The table below lists the basal-plane product of resistivity and mean free path and net spin moment per atom of 12 crystals of space group P4/mmm that contain cobalt, which I calculated with PBEsol in VASP.

| crystal | basal-plane product of resistivity and mean free path (×10⁻¹⁶ Ω m²) | net moment per atom (μB) |
|---|---|---|
| Co2NiRh | 4.758 | 1.171 |
| FeCo3 | 5.075 | 1.791 |
| Co2AgIr | 6.199 | 1.128 |
| CoPd | 6.275 | 1.115 |
| FeCo2Ni | 6.792 | 1.581 |
| CoAu | 6.962 | 0.855 |
| MnCo3 | 7.124 | 2.030 |
| AlCo2Cu | 7.309 | 0.305 |
| TaAlCo2 | 8.474 | 0.345 |
| Al3CoCu2 | 11.560 | 0.056 |
| Al2CoAg | 12.299 | 0.122 |
| Al3Co2Ir | 15.163 | 0.037 |

Al3Co2Ir has the largest basal-plane product of resistivity and mean free path in the table, 15.163 ×10⁻¹⁶ Ω m², and Co2NiRh has the smallest basal-plane product of resistivity and mean free path, 4.758 ×10⁻¹⁶ Ω m². As a rule in this table, a larger basal-plane product of resistivity and mean free path goes together with a smaller net spin moment per atom. An exception is MnCo3: its basal-plane product of resistivity and mean free path is larger than that of Co2AgIr (7.124 ×10⁻¹⁶ Ω m² against 6.199 ×10⁻¹⁶ Ω m²), yet its net spin moment per atom is larger (2.030 μB against 1.128 μB). I split the table: the 5 crystals that contain aluminium average 10.961 ×10⁻¹⁶ Ω m² in basal-plane product of resistivity and mean free path, the remaining ones 6.169 ×10⁻¹⁶ Ω m².